## Computed volume per atom and band gap for crystals of space group P-4m2

The table below lists the volume per atom and band gap of 10 crystals of space group P-4m2, calculated with rSCAN in VASP 6.6.1. Mean atomic masses were taken from the formulas, not from the calculations.

| crystal | mean atomic mass (u) | volume per atom (Å³) | band gap (eV) |
|---|---|---|---|
| AlBN2 | 16.5 | 8.026 | 3.638 |
| GaInSb2 | 107.0 | 32.055 | 0.000 |
| Hg2SeS | 128.1 | 27.883 | 0.000 |
| B2BiAs | 76.4 | 16.980 | 0.449 |
| AlInAs2 | 72.9 | 25.482 | 1.149 |
| NiPdPt2Si2 | 101.9 | 14.660 | 0.000 |
| B2PN | 16.7 | 8.659 | 0.727 |
| CdPbP2 | 95.4 | 27.034 | 0.000 |
| Al2SbAs | 62.7 | 26.063 | 1.030 |
| ZrTiO4 | 33.8 | 10.533 | 2.753 |

Start with the extremes: the volume per atom is largest for GaInSb2, at 32.055 Å³, and smallest for AlBN2, at 8.026 Å³. Compare the volume per atom and mean atomic mass columns: a larger volume per atom tends to go with a higher mean atomic mass. NiPdPt2Si2 and Al2SbAs break the rule: Al2SbAs has a larger volume per atom (26.063 Å³ against 14.660 Å³) and still a lower mean atomic mass (62.7 u against 101.9 u). Take the 3 crystals that contain boron. Their mean volume per atom is 11.222 Å³, against 23.387 Å³ for the others.